Ran 10 sheets that contain tantalum in VASP 6.6.1 with rev-vdW-DF2. The table lists the resulting density of states near the Fermi level, mean nearest-neighbour distance and work function.

```
crystal                    form  DOS within 0.2 eV of the Fermi level (states/eV per atom)  mean nearest-neighbour distance (Å)  work function (eV)
Ta2Te              single layer                                                       0.76                               2.8827               4.047
HfTaTe4                4 layers                                                       0.51                               2.8259               4.706
TaSe2              single layer                                                       0.62                               2.6037               4.868
TaMoTe4            single layer                                                       0.72                               2.7514               5.170
TaS2      turned 180°, S over S                                                       0.51                               2.4736               5.288
TaCrSe4                2 layers                                                       0.38                               2.5190               5.310
TaSnSe4            single layer                                                       0.44                               2.6272               5.568
Ta2PdS6                2 layers                                                       0.15                               2.4106               5.682
TaNbPdS6               2 layers                                                       0.16                               2.4087               5.783
TaMoO4                 2 layers                                                       0.31                               2.0533               7.548
```

Ta2Te has the highest density of states near the Fermi level in the table, 0.76 states/eV per atom. Ta2PdS6 has the lowest, 0.15 states/eV per atom. Where the density of states near the Fermi level is higher, the work function is mostly smaller. Not all pairs follow. For TaMoTe4, density of states near the Fermi level is 0.72 states/eV per atom and work function is 5.170 eV. For HfTaTe4, density of states near the Fermi level is 0.51 states/eV per atom and work function is 4.706 eV. So the higher density of states near the Fermi level comes with the larger work function here. Same for TaMoO4 and Ta2PdS6. TaMoO4 has the higher density of states near the Fermi level, 0.31 states/eV per atom against 0.15 states/eV per atom. Its work function of 7.548 eV is still larger than the 5.682 eV of Ta2PdS6. Average density of states near the Fermi level: 0.66 states/eV per atom over the 3 crystals that contain tellurium, 0.37 states/eV per atom over all others.